Computed density, volume per atom and elastic constant C12 for crystals that contain tungsten

For 7 crystals that contain tungsten, we calculated the density, volume per atom and elastic constant C12 with PET-OMat-S, using UPET. The results are collected in the table below.

```
crystal	density (g/cm³)	volume per atom (Å³)	C12 (GPa)
Au7W (Im-3m)	18.210	17.81	146.4
NbW8 (I4/mmm)	17.621	16.37	182.2
HfW5N6 (P-6m2)	15.623	10.47	254.4
Ta3VWC5 (R3m)	13.034	10.67	195.8
Ta2W3MoN6 (P3m1)	12.278	12.32	193.8
Nb3W (P4/mmm)	10.884	17.64	204.4
TiWTe8 (P422)	7.152	29.08	13.4
```

Broadly, where the volume per atom is larger, the elastic constant C12 is lower. Nb3W and Ta2W3MoN6 run against this pattern. Nb3W has the larger volume per atom (17.64 Å³ vs. 12.32 Å³), and still its elastic constant C12, 204.4 GPa, is higher than the 193.8 GPa found for Ta2W3MoN6. Looking at the elastic constant C12, the largest value belongs to HfW5N6 (254.4 GPa) and the smallest to TiWTe8 (13.4 GPa).